Listed below are 19 crystals that contain germanium together with their volume per atom and density of states near the Fermi level. These values were obtained from PBEsol calculations in VASP 6.6.1.

| crystal | structure | volume per atom (Å³) | DOS within 0.2 eV of the Fermi level (states/eV per atom) |
|---|---|---|---|
| TaNiSiGe | Pmn2_1 | 14.36 | 0.671 |
| Zr3Cu4Ge2 | P-62m | 15.50 | 0.363 |
| CoNi3Ge4 | Pm | 13.00 | 0.332 |
| TiMoGe | R3m | 16.09 | 0.896 |
| Cu2GeTe3 | Imm2 | 26.23 | 0.178 |
| GeH4 | Cmcm | 7.91 | 0.138 |
| ScNbGe4 | I422 | 18.50 | 0.391 |
| SiGe4Pb3 | P3m1 | 28.70 | 0.157 |
| Sr2Au2SiGe | Pmm2 | 24.17 | 0.534 |
| HfNi2PdGe2 | P4mm | 14.38 | 0.994 |
| W2GeSn3 | Cm | 18.18 | 0.318 |
| GeTeS4 | Cmmm | 22.22 | 0.298 |
| VMoSi3Ge | Amm2 | 13.36 | 0.358 |
| WSiGe | Cm | 14.15 | 0.161 |
| ZrPt3Si3Ge | Pm | 15.78 | 0.446 |
| Co3MoSi3Ge | R3 | 12.04 | 0.747 |
| Ni2PtSi3Ge3 | Amm2 | 14.67 | 0.394 |
| TiVSi3Ge | C2 | 13.53 | 0.338 |
| IrGe | C2/m | 15.89 | 0.357 |

Comparing density of states near the Fermi level with volume per atom across the table does not reveal a consistent trend.